### Calculated maximum atomic spin moment and gap between filled and empty levels of point defects in crystals that contain titanium

Calculated with WC in GPAW, the maximum atomic spin moment and gap between filled and empty levels of 8 point defects in crystals that contain titanium are collected in the table below. Relaxation of the crystal structures had been done beforehand with PBEsol.

\begin{tabular}{lrrrr}
\hline
crystal & crystal structure & defect & max. spin moment of an atom (μB) & gap between filled and empty levels (eV) \\
\hline
MgTiO3 & – & As-doped, sheet, cell of 30 atoms & 0.291 & 0.812 \\
TiO2 & Pbcn & N-doped, cell of 24 atoms & 0.264 & 0.732 \\
Ti3SiO8 & P-4m2 & As-doped, cell of 24 atoms & 0.286 & 0.325 \\
ZrTiO4 & Pmc2\_1 & Cl-doped, cell of 24 atoms & 0.273 & 0.130 \\
Hf2TiVO8 & Cm & 6.25\% N & 0.745 & 0.032 \\
ZrHfTiGeO8 & I-4 & Li interstitial, cell of 25 atoms & 0.349 & 0.000 \\
TiSiC2 & P3m1 & P-doped, cell of 36 atoms & 0.113 & 0.000 \\
Mg2TiO4 & Imma & Mg-on-Ti antisite, cell of 28 atoms & 0.193 & 0.000 \\
\hline
\end{tabular}

No clear link between the maximum atomic spin moment and the gap between filled and empty levels appears among these crystals. With a maximum atomic spin moment of 0.291 μB for As-doped MgTiO3 and 0.286 μB for As-doped Ti3SiO8, the two are almost alike in this respect, while their gaps between filled and empty levels of 0.812 eV and 0.325 eV differ clearly.